Table below has 15 point defects in crystals that contain arsenic. Columns: outward shift of the neighbours, defect formation energy and maximum shift of a host atom. All values calculated with PBEsol in VASP.

```json
[
  {"crystal": "Ga7SbAs5P", "crystal structure": "R3m", "defect": "P-on-As antisite (site 3 of 5), cell of 42 atoms", "mean outward shift of neighbours (Å)": -0.07, "defect formation energy (eV)": -0.108, "max. shift of a host atom (Å)": 0.07},
  {"crystal": "In2AsN", "crystal structure": "P-4m2", "defect": "As vacancy, cell of 31 atoms", "mean outward shift of neighbours (Å)": -0.31, "defect formation energy (eV)": 0.003, "max. shift of a host atom (Å)": 0.49},
  {"crystal": "Cd2AsBr", "crystal structure": "P3m1", "defect": "As-on-Cd antisite (4-fold site), cell of 36 atoms", "mean outward shift of neighbours (Å)": -0.03, "defect formation energy (eV)": 0.741, "max. shift of a host atom (Å)": 0.38},
  {"crystal": "ZrCuSiAs", "crystal structure": "P4/nmm", "defect": "Cu-on-Si antisite, cell of 32 atoms", "mean outward shift of neighbours (Å)": 0.00, "defect formation energy (eV)": 0.982, "max. shift of a host atom (Å)": 0.06},
  {"crystal": "Al4SbAs2P", "crystal structure": "I-4", "defect": "Sb-on-P antisite, cell of 32 atoms", "mean outward shift of neighbours (Å)": 0.20, "defect formation energy (eV)": 1.066, "max. shift of a host atom (Å)": 0.20},
  {"crystal": "In4Sb3As", "crystal structure": "P-43m", "defect": "As-on-In antisite, cell of 32 atoms", "mean outward shift of neighbours (Å)": -0.04, "defect formation energy (eV)": 1.274, "max. shift of a host atom (Å)": 0.08},
  {"crystal": "AlIn3As4", "crystal structure": "R3m", "defect": "As-on-In antisite (site 3 of 3), cell of 32 atoms", "mean outward shift of neighbours (Å)": -0.01, "defect formation energy (eV)": 1.536, "max. shift of a host atom (Å)": 0.02},
  {"crystal": "In4As3P", "crystal structure": "Amm2", "defect": "As-on-In antisite (next to 2 As and 2 P), cell of 32 atoms", "mean outward shift of neighbours (Å)": -0.02, "defect formation energy (eV)": 1.733, "max. shift of a host atom (Å)": 0.04},
  {"crystal": "Al7GaAs8", "crystal structure": "C2/m", "defect": "Al vacancy (site 4 of 4), cell of 31 atoms", "mean outward shift of neighbours (Å)": 0.03, "defect formation energy (eV)": 1.804, "max. shift of a host atom (Å)": 0.21},
  {"crystal": "SrSn2As2", "crystal structure": "R-3m", "defect": "As vacancy, +1.6% biaxial strain in the (0001) plane, cell of 34 atoms", "mean outward shift of neighbours (Å)": -0.06, "defect formation energy (eV)": 2.001, "max. shift of a host atom (Å)": 0.15},
  {"crystal": "In2AsP", "crystal structure": "I-42d", "defect": "P-on-In antisite, cell of 32 atoms", "mean outward shift of neighbours (Å)": -0.15, "defect formation energy (eV)": 2.071, "max. shift of a host atom (Å)": 0.20},
  {"crystal": "AlIn4SbAs4", "crystal structure": "R3m", "defect": "As vacancy (site 4 of 4), cell of 29 atoms", "mean outward shift of neighbours (Å)": -0.34, "defect formation energy (eV)": 2.278, "max. shift of a host atom (Å)": 0.48},
  {"crystal": "Ga2AsP", "crystal structure": "P-4m2", "defect": "As vacancy, cell of 31 atoms", "mean outward shift of neighbours (Å)": -0.33, "defect formation energy (eV)": 3.094, "max. shift of a host atom (Å)": 0.45},
  {"crystal": "Ga3AsP2", "crystal structure": "I-4m2", "defect": "P vacancy, cell of 29 atoms", "mean outward shift of neighbours (Å)": -0.23, "defect formation energy (eV)": 3.518, "max. shift of a host atom (Å)": 0.38},
  {"crystal": "Al3GaAsP3", "crystal structure": "Cm", "defect": "Al vacancy (next to 2 As and 2 P), −1% biaxial strain in the (001) plane, cell of 31 atoms", "mean outward shift of neighbours (Å)": -0.28, "defect formation energy (eV)": 4.156, "max. shift of a host atom (Å)": 0.45}
]
```

The As vacancy in In2AsN has the largest maximum shift of a host atom in the table, 0.49 Å. The As-on-In antisite in AlIn3As4 has the smallest, 0.02 Å. Most crystals here follow one pattern. The larger the outward shift of the neighbours, the smaller the maximum shift of a host atom. A few break it. One case that does not fit: the Al vacancy in Al7GaAs8 against the P-on-As antisite in Ga7SbAs5P. The outward shift of the neighbours of the Al vacancy in Al7GaAs8 is larger (0.03 Å against -0.07 Å). Its maximum shift of a host atom is larger (0.21 Å against 0.07 Å). The defects are neutral. Their energies are for atoms exchanged with the pure elements.